# Minimum direct gaps for a set of crystals that contain phosphorus

The table lists the minimum direct gaps of 9 crystals that contain phosphorus, as calculated with SCAN in VASP. Before the present calculations, all structures had been relaxed using r2SCAN. The mean atomic mass is not a result of the calculations but follows from the chemical formula.

```
crystal          mean atomic mass (u)  minimum direct gap (eV)
YPO4 (I4_1/amd)                    31                      6.8
AlB4As2P3 (R3m)                    31                      1.8
MgCdSi2P4 (I-4)                    40                      1.7
AlGa2As2P (Cm)                     58                      1.6
Ba2PCl (R-3m)                      85                      1.4
Ga2In3P5 (C2)                      64                      1.3
ZnSnP2 (P-4m2)                     62                      0.9
BiPSe4 (Cmcm)                      93                      0.6
MgCdPb2P4 (I-4)                    84                      0.2
```

The minimum direct gap ranges from 0.2 eV for MgCdPb2P4 to 6.8 eV for YPO4. A general tendency is observed for the mean atomic mass to fall as the minimum direct gap rises. The tendency is not followed by Ba2PCl and ZnSnP2. Although the minimum direct gap of Ba2PCl is larger (1.4 eV against 0.9 eV), its mean atomic mass is higher than that of ZnSnP2 (85 u against 62 u).